Formation energy, Fermi velocity and density of crystals that contain gold

For 10 crystals that contain gold I have computed the formation energy, Fermi velocity and density with PBEsol, using GPAW 26.7.0. The results are collected in the table below.

| crystal | structure | formation energy (eV/atom) | mean Fermi velocity (×10⁵ m/s) | density (g/cm³) |
|---|---|---|---|---|
| AgAu3 | Cu3Au type | −0.0513 | 10.079 | 17.0 |
| MnAu2 | I4/mmm | −0.0432 | 8.156 | 15.3 |
| ZnAu | R-3m | −0.1472 | 10.894 | 13.9 |
| AgAu2Sn | F-43m | −0.0450 | 9.357 | 13.8 |
| CuAu2Sn | P4mm | −0.0554 | 9.545 | 13.7 |
| Cu2AuSn | P4/mmm | −0.0293 | 10.493 | 11.9 |
| V2FeAu | P4/mmm | 0.0298 | 2.425 | 10.9 |
| Zr2Au | I4/mmm | −0.4497 | 4.330 | 10.3 |
| Sc2AgAu | Heusler | −0.5958 | 4.170 | 8.6 |
| AuBiSe2 | P3m1 | 0.0199 | 4.281 | 8.2 |

The highest density in the table belongs to AgAu3 and the lowest to AuBiSe2. By and large, density and Fermi velocity move in the same direction in this table. Consider MnAu2 and Cu2AuSn. The density is 15.3 g/cm³ for MnAu2 and 11.9 g/cm³ for Cu2AuSn, so MnAu2 has the higher density. Its Fermi velocity, however, is lower: 8.156 ×10⁵ m/s, as against 10.493 ×10⁵ m/s.